## Computed minimum direct gaps: crystals that contain arsenic

The minimum direct gaps of 12 crystals that contain arsenic in this table come from r2SCAN calculations in GPAW. The structures used here are PBE+D3(BJ) relaxations. The atomic mass column is taken from the chemical formula alone.

```
crystal          minimum direct gap (eV)  mean atomic mass (u)
AuBiAsI (R3m)                        0.6                 151.9
NaAsNF (R3m)                         2.3                  32.7
ScVAs2Br2 (Pm)                       0.8                  67.6
LiAsNF (R3m)                         2.8                  28.7
AuBiAsCl (R3m)                       1.2                 129.1
Cd2AsI (R3m)                         0.2                 106.7
TaAsCl8 (P2)                         2.5                  53.9
As2Se3 (C2/m)                        0.8                  77.4
HfTiAs2Br2 (Pm)                      1.2                  89.3
AuBiAsBr (R3m)                       1.1                 140.2
As2S3 (P-1)                          2.1                  49.2
AgAsNF (R3m)                         1.7                  53.9
```

The mean atomic mass and the minimum direct gap tend to move in opposite directions: a higher mean atomic mass mostly comes with a smaller minimum direct gap. AuBiAsCl does not fit this trend. Its mean atomic mass is higher than that of ScVAs2Br2 (129.1 u against 67.6 u), yet its minimum direct gap is larger (1.2 eV against 0.8 eV). Among the 3 crystals that contain fluorine, the mean minimum direct gap is 2.3 eV. Among the others it is 1.2 eV. LiAsNF has the largest minimum direct gap in the table, 2.8 eV, and Cd2AsI the smallest, 0.2 eV. Going down the group, the minimum direct gap decreases at every step: AuBiAsCl 1.2 eV, AuBiAsBr 1.1 eV, AuBiAsI 0.6 eV.